The following table holds calculated maximum gap near the Fermi level and change in volume per atom for 11 gold-doped crystals. The unnamed code was used with r2SCAN+D3(BJ)-ATM for all of them.

```
crystal     crystal structure                      defect  max. gap near the Fermi level (eV)  change in volume (%)
BeO                  P4_2/mnm  Au-doped, cell of 64 atoms                                 3.8                  3.64
LiTaO3                    R3c  Au-doped, cell of 70 atoms                                 2.2                 -0.30
Si3N4                    P31c  Au-doped, cell of 28 atoms                                 2.1                  3.25
Ta2O5                    Cmmm  Au-doped, cell of 28 atoms                                 1.0                 -0.23
Mg5ZnO6                  Amm2  Au-doped, cell of 48 atoms                                 1.0                  1.77
ZnCu2SiSe4                I-4  Au-doped, cell of 32 atoms                                 1.0                  0.79
SrTiO3                 I4/mcm  Au-doped, cell of 40 atoms                                 0.9                  1.33
CdSiAs2                 I-42d  Au-doped, cell of 40 atoms                                 0.8                 -0.63
Ca2SnO4                  Pbam  Au-doped, cell of 28 atoms                                 0.7                  0.16
HgO                      Pnma  Au-doped, cell of 32 atoms                                 0.5                 -1.24
Cu2ZnSnS4                 I-4  Au-doped, cell of 32 atoms                                 0.3                 -0.92
```

The largest maximum gap near the Fermi level in the table belongs to Au-doped BeO, at 3.8 eV. The smallest belongs to Au-doped Cu2ZnSnS4, at 0.3 eV. As a rule, a larger maximum gap near the Fermi level goes with a larger change in volume per atom in this table. An exception is Au-doped LiTaO3. Its maximum gap near the Fermi level of 2.2 eV is larger than the 0.9 eV of Au-doped SrTiO3. Its change in volume per atom of -0.30 % is smaller than the 1.33 % of Au-doped SrTiO3.